## Computed mean nearest-neighbour distance and surface energy for films that contain nitrogen

Listed here are mean nearest-neighbour distance and surface energy for 8 films that contain nitrogen. The values were obtained from calculations with r2SCAN in the unnamed code.

| crystal | crystal structure | film | mean nearest-neighbour distance (Å) | surface energy (J/m²) |
|---|---|---|---|---|
| Ca2InN(001) | Cmcm | 7.5 Å | 2.495 | 0.707 |
| Y2ScInN4(100) | I-4m2 | 9.6 Å | 2.265 | 1.033 |
| GaInN2(010) | R-3m | 6.4 Å | 2.004 | 1.513 |
| Zr2CN(110) | P4/mmm | 9.2 Å | 2.231 | 1.556 |
| Ta4N5(001) | I4/m | 6.4 Å | 2.057 | 1.613 |
| BN(10-10) | wurtzite | 8.8 Å | 1.495 | 2.147 |
| YAl4N5(100) | C2/m | 4.3 Å | 1.845 | 3.266 |
| WN2(11-20) | P-6m2 | 5.8 Å | 1.583 | 3.690 |

Of the listed crystals, Ca2InN(001) has the largest mean nearest-neighbour distance, at 2.495 Å, and BN(10-10) the smallest, at 1.495 Å. In general, the mean nearest-neighbour distance is smaller where the surface energy is higher. An exception is seen for Zr2CN(110) and GaInN2(010): Zr2CN(110) has the higher surface energy of the two (1.556 J/m² against 1.513 J/m²), yet its mean nearest-neighbour distance is larger (2.231 Å against 2.004 Å).